Results for point defects in crystals that contain tantalum: distance to the site's neighbours, gap between filled and empty levels and change in volume per atom

This table holds the calculated distance to the site's neighbours, gap between filled and empty levels and change in volume per atom of 11 point defects in crystals that contain tantalum. The calculations were done in the unnamed code at the PBEsol level.

```
crystal    crystal structure                      defect  mean distance to neighbours (Å)  gap between filled and empty levels (eV)  change in volume (%)
Ta2O5                   Pmmn                      25% Sn                             2.06                                       0.0                  2.35
TaNbO5                    Pm   H-doped, cell of 28 atoms                             1.96                                       0.0                 -0.55
MgTa2O6             P4_2/mnm  Sn-doped, cell of 36 atoms                             2.06                                       0.0                  0.86
Ba4Ta2O9              P6_3/m  Ti-doped, cell of 30 atoms                             1.84                                       0.0                 -1.01
TaAlO4                  C2/m   N-doped, cell of 36 atoms                             1.99                                       0.8                  0.55
TaCu3Se4               P-43m  Te-doped, cell of 32 atoms                             2.59                                       1.5                  0.95
LaTaO4                Cmc2_1                    6.25% Se                             2.54                                       2.3                  4.81
MgTiTa2O8                 P2  Nb-doped, cell of 24 atoms                             1.99                                       2.7                 -0.06
Sr2TaAlO6              Fm-3m   S-doped, cell of 40 atoms                             2.23                                       3.1                  3.68
Li5TaO5                 C2/m  Nb-doped, cell of 66 atoms                             1.99                                       3.5                 -0.06
Y3TaO7                  Cmcm  La-doped, cell of 44 atoms                             2.53                                       3.6                  1.07
```

The largest change in volume per atom in the table belongs to LaTaO4 with 6.25% Se, with 4.81 %, and the smallest to Ti-doped Ba4Ta2O9, with -1.01 %. Crystals with a larger change in volume per atom mostly have a larger distance to the site's neighbours as well. This does not hold for S-doped Sr2TaAlO6 and Te-doped TaCu3Se4. The change in volume per atom of S-doped Sr2TaAlO6 is larger (3.68 % against 0.95 %), but its distance to the site's neighbours of 2.23 Å is smaller than the 2.59 Å of Te-doped TaCu3Se4.